# Calculated outward shift of the neighbours and density of states near the Fermi level of point defects in crystals that contain nickel

Below are 13 point defects in crystals that contain nickel. For each one the outward shift of the neighbours and density of states near the Fermi level were calculated with PBEsol, using VASP 6.6.1.

```
crystal     crystal structure                                                             defect  mean outward shift of neighbours (Å)  DOS within 0.4 eV of the Fermi level (states/eV per atom)
HfNi2Si2               I4/mmm                                Hf-on-Ni antisite, cell of 25 atoms                                   0.2                                                        0.4
Ta2CoNiSi2                R3m        Ni-on-Si antisite (next to 3 Co and 1 Ni), cell of 24 atoms                                   0.1                                                        0.2
HfNi4As2             P4_2/mnm                                Hf-on-Ni antisite, cell of 28 atoms                                   0.1                                                        0.6
YNi2B2C                I4/mmm                                        Y vacancy, cell of 29 atoms                                   0.0                                                        0.3
ZrZnNi4                 F-43m                                Zr-on-Zn antisite, cell of 24 atoms                                   0.0                                                        0.7
CoNiCu4                  R-3m                                Co-on-Ni antisite, cell of 24 atoms                                   0.0                                                        1.1
Al3NiPtIr                P4mm  Ni-on-Al antisite (next to 5 Al, 4 Ni and 4 Pt), cell of 24 atoms                                   0.0                                                        0.4
TiNiSi2                P4/mmm                                       Ni vacancy, cell of 31 atoms                                   0.0                                                        0.5
NiPd                  WC type                                       Ni vacancy, cell of 35 atoms                                   0.0                                                        1.6
KNi2Se2                I4/mmm                                        K vacancy, cell of 24 atoms                                   0.0                                                        1.1
Ni3Sn                P6_3/mmc                                       Sn vacancy, cell of 23 atoms                                  -0.1                                                        1.0
KIn9Ni2                P6/mmm               In vacancy (next to 8 In and 2 Ni), cell of 23 atoms                                  -0.1                                                        0.4
Ga2NiS4                     –                   S vacancy (4-fold site), sheet, cell of 27 atoms                                  -0.3                                                        0.4
```

Sort the crystals by outward shift of the neighbours. The density of states near the Fermi level then rises and falls without a clear trend. The Ni vacancy in NiPd has the highest density of states near the Fermi level in the table, 1.6 states/eV per atom. The lowest density of states near the Fermi level belongs to the Ni-on-Si antisite in Ta2CoNiSi2, with 0.2 states/eV per atom.